Calculated band gap, electron affinity and ionisation energy of films with (11-20) faces

The table below lists band gap, electron affinity and ionisation energy for 8 films with (11-20) faces, all calculated with HSE06+D3(BJ)-ATM in the unnamed code. The geometries used here come from an earlier relaxation with PBE.

| crystal | crystal structure | film | band gap (eV) | electron affinity (eV) | ionisation energy (eV) |
|---|---|---|---|---|---|
| InGaZnO4(11-20) | R3m | 5.0 Å | 2.56 | 4.2 | 6.771 |
| Zn2SeS(11-20) | P3m1 | 9.9 Å | 3.15 | 3.4 | 6.545 |
| CdHgTeS(11-20) | R3m | 4.5 Å | 2.31 | 3.7 | 6.022 |
| Mg3ZnO4(11-20) | R-3m | 6.0 Å | 2.90 | 2.8 | 5.696 |
| GaIn3As4(11-20) | R3m | 10.8 Å | 1.22 | 4.0 | 5.265 |
| Al3In2Sb5(11-20) | R3m | 9.0 Å | 1.35 | 3.8 | 5.131 |
| GaInSb2(11-20) | R3m | 11.4 Å | 0.98 | 3.9 | 4.856 |
| LaY4N5(11-20) | R-3m | 3.5 Å | 1.44 | 1.5 | 2.963 |

Crystals with a larger band gap tend to have a higher ionisation energy as well. Compared with GaIn3As4(11-20), LaY4N5(11-20) has a larger band gap, 1.44 eV against 1.22 eV. Even so, its ionisation energy of 2.963 eV is lower than that of GaIn3As4(11-20), 5.265 eV. In this set the band gap is largest for Zn2SeS(11-20) (3.15 eV) and smallest for GaInSb2(11-20) (0.98 eV).